This entry collects calculated values of the maximum gap near the Fermi level and maximum shift of a host atom for 20 point defects in crystals that contain aluminium. All calculations were carried out in VASP at the LDA level.

| crystal | crystal structure | defect | max. gap near the Fermi level (eV) | max. shift of a host atom (Å) |
|---|---|---|---|---|
| YScAlN3 | P3m1 | Li interstitial, cell of 25 atoms | 0.23 | 0.220 |
| AlBAs2 | R3m | As-on-Al antisite, cell of 28 atoms | 0.25 | 0.230 |
| Sc2AlN3 | Cmcm | O interstitial, cell of 25 atoms | 0.28 | 2.501 |
| AlGa2InS6 | R3 | In interstitial, cell of 31 atoms | 0.29 | 0.505 |
| AlGaSbAs | P3m1 | As-on-Sb antisite, −2% biaxial strain in the (0001) plane, cell of 36 atoms | 0.34 | 0.171 |
| AlSb | wurtzite | Al vacancy, +2.25% biaxial strain in the (0001) plane, cell of 35 atoms | 0.47 | 0.331 |
| Al3Ga2Sb5 | R3m | Ga-on-Al antisite (site 1 of 3), cell of 30 atoms | 0.51 | 0.021 |
| InAlSb2 | P-4m2 | In-on-Al antisite, cell of 32 atoms | 0.52 | 0.115 |
| AlGa2P3 | P3m1 | Al interstitial, cell of 25 atoms | 0.54 | 2.139 |
| Al2SbAs | R3m | Al vacancy (next to 3 As and 1 Sb), +1.5% biaxial strain in the (0001) plane, cell of 51 atoms | 0.55 | 0.727 |
| AlAs | wurtzite | As-on-Al antisite, cell of 36 atoms | 0.70 | 0.126 |
| Al2In2As3P | R3m | In vacancy (next to 1 As and 3 P), cell of 31 atoms | 0.77 | 0.253 |
| GaAlP2 | P3m1 | Ga vacancy (site 2 of 3), cell of 35 atoms | 0.89 | 0.244 |
| Al6As5P | P3m1 | P-on-As antisite (site 4 of 5), cell of 36 atoms | 1.27 | 0.065 |
| Al2InN3 | Cm | N vacancy (site 1 of 6), cell of 35 atoms | 2.41 | 0.602 |
| TaAlSi2O8 | I-4m2 | Si vacancy (site 2 of 2), cell of 23 atoms | 2.86 | 1.304 |
| GaAlN2 | P3m1 | Al-on-Ga antisite, cell of 36 atoms | 3.18 | 0.051 |
| AlGaB2N4 | P3m1 | Al-on-B antisite (4-fold site), cell of 32 atoms | 3.37 | 0.172 |
| La2AlGaO6 | C2/m | Al-on-Ga antisite, cell of 40 atoms | 3.83 | 0.058 |
| CsAlO2 | Fd-3m | Cs vacancy, cell of 31 atoms | 4.18 | 0.447 |

Among the crystals listed, the Cs vacancy in CsAlO2 has the largest maximum gap near the Fermi level, at 4.18 eV, and the Li interstitial in YScAlN3 the smallest, at 0.23 eV. For this set of crystals, knowing the maximum shift of a host atom gives little indication of the maximum gap near the Fermi level. The maximum shift of a host atom hardly distinguishes the As-on-Sb antisite in AlGaSbAs (0.171 Å) from the Al-on-B antisite in AlGaB2N4 (0.172 Å), whereas the maximum gap near the Fermi level does, being 0.34 eV for the former and 3.37 eV for the latter.